The 13 point defects in crystals that contain platinum in the table below are compared by their change in volume per atom, distance to the site's neighbours and density of states near the Fermi level. Every entry is a calculated value, obtained with r2SCAN as implemented in GPAW.

| crystal | crystal structure | defect | change in volume (%) | mean distance to neighbours (Å) | DOS within 0.4 eV of the Fermi level (states/eV per atom) |
|---|---|---|---|---|---|
| Pt3Rh | Cu3Au type | 16.7% Pd | -0.4 | 2.7668 | 1.562 |
| PtAs | NiAs type | 25% Ge | -1.1 | 2.5956 | 0.426 |
| TaPt3 | Pmmn | 16.7% Zn | -0.9 | 2.7951 | 0.415 |
| BaPtGe | P2_13 | 25% K | -0.7 | 3.8022 | 0.399 |
| AgPt | R-3m | 25% Li | -3.0 | 2.8059 | 0.388 |
| Co2NiPtSi4 | Pm | 25% Al | 1.8 | 2.4973 | 0.366 |
| Al6CuPt2 | P-3m1 | 16.7% Ge | 0.1 | 2.7926 | 0.307 |
| Ni3PtSi4 | Pm | 16.7% Au | 4.8 | 2.6635 | 0.293 |
| PdPtSi2 | P2_1/m | 25% Ge | 2.2 | 2.6622 | 0.250 |
| CoPtSi2 | Pmc2_1 | 25% Au | 1.3 | 2.6758 | 0.242 |
| Pt3IrSi4 | Pm | 16.7% Ag | 1.2 | 2.6960 | 0.224 |
| Pd4Pt2Si3 | Amm2 | 16.7% Sb | 5.0 | 2.6494 | 0.198 |
| Pd3Pt3Si2Ge | Amm2 | 16.7% Cd | 0.9 | 2.8463 | 0.193 |

The highest density of states near the Fermi level in the table belongs to Pt3Rh with 16.7% Pd (1.562 states/eV per atom), the lowest to Pd3Pt3Si2Ge with 16.7% Cd (0.193 states/eV per atom). A higher density of states near the Fermi level usually goes along with a smaller change in volume per atom, although the pattern is not strict. The tendency does not hold everywhere. For Ni3PtSi4 with 16.7% Au, the density of states near the Fermi level is 0.293 states/eV per atom, above the 0.193 states/eV per atom of Pd3Pt3Si2Ge with 16.7% Cd, but the change in volume per atom of Ni3PtSi4 with 16.7% Au, 4.8 %, is larger than that of Pd3Pt3Si2Ge with 16.7% Cd, 0.9 %. Averaged over the 7 crystals that contain silicon, the density of states near the Fermi level is 0.252 states/eV per atom. For the remainder, the average is 0.583 states/eV per atom.